Calculated values: minimum direct gaps of crystals that contain oxygen

For 12 crystals that contain oxygen, the minimum direct gaps were computed with rSCAN using VASP 6.6.1, and the results are given in the table. The geometries come from an earlier relaxation with HSE06. No calculation is involved in the mean atomic mass, which is obtained from the formula of each crystal.

```
crystal    structure  mean atomic mass (u)  minimum direct gap (eV)
Zn2PbO4         Cmmm                  57.4                      0.5
PbTiO3          P4mm                  60.6                      3.4
CdPbO3           R-3                  73.5                      0.4
SrGe2PbO6      Fm-3m                  53.6                      0.8
CdSnO3           R-3                  55.8                      1.9
La2O3          P-3m1                  65.2                      4.3
Zn2SnO4         Cmmm                  44.8                      1.4
LuYAl2O6      P4/mmm                  41.4                      3.8
LuAl2BiO6     P4/mmm                  53.4                      3.7
HfO2          P2_1/c                  70.2                      4.7
BaSnO3           R-3                  60.8                      3.9
LaLuAl2O6     P4/mmm                  46.4                      4.0
```

Within this set, the minimum direct gap does not follow the mean atomic mass in any recognizable way.